## The maximum shift of a host atom, density of states near the Fermi level and defect formation energy of point defects in crystals that contain nickel

This table holds calculated maximum shift of a host atom, density of states near the Fermi level and defect formation energy for 10 point defects in crystals that contain nickel. The method was r2SCAN, run in the unnamed code.

```
crystal	crystal structure	defect	max. shift of a host atom (Å)	DOS within 0.4 eV of the Fermi level (states/eV per atom)	defect formation energy (eV)
AlNi	CsCl type	Ni-on-Al antisite, cell of 32 atoms	0.1	0.46	-0.16
Ni2Si3	P6_3/mmc	Si vacancy (6-fold site), cell of 39 atoms	0.1	0.32	2.42
CaNi3O4	Pm-3n	Ca vacancy, cell of 31 atoms	0.1	0.27	6.56
Ti2CoNiSi8	Cmmm	Si interstitial, cell of 25 atoms	0.1	0.30	0.36
SrZrNi4P4	C2/m	Ni-on-P antisite (site 1 of 2), cell of 30 atoms	0.2	0.45	1.60
ScNi2	cubic Laves	Ni-on-Sc antisite, cell of 24 atoms	0.3	0.80	-0.43
CoNi3Si8	Cmmm	Si interstitial, cell of 25 atoms	0.3	0.26	5.17
Ti6Ni16Ge7	Fm-3m	Ni interstitial, cell of 30 atoms	0.5	0.62	-0.17
NiSb2	Pnnm	Sb interstitial, cell of 25 atoms	2.3	0.42	3.02
CoNi3MoSi7	R3m	Co interstitial, cell of 37 atoms	2.4	0.35	-0.48
```

For the Ni-on-Sc antisite in ScNi2, the density of states near the Fermi level is 0.80 states/eV per atom. No other crystal here reaches that. At the other end stands the Si interstitial in CoNi3Si8, with 0.26 states/eV per atom. Where the density of states near the Fermi level is higher, the defect formation energy is mostly lower. The Ni-on-Al antisite in AlNi is an exception. Its density of states near the Fermi level is higher than that of the Co interstitial in CoNi3MoSi7, 0.46 states/eV per atom against 0.35 states/eV per atom. Yet its defect formation energy is higher, -0.16 eV against -0.48 eV. Of the crystals listed, 4 contain silicon. Their density of states near the Fermi level averages 0.31 states/eV per atom, against 0.50 states/eV per atom for the others.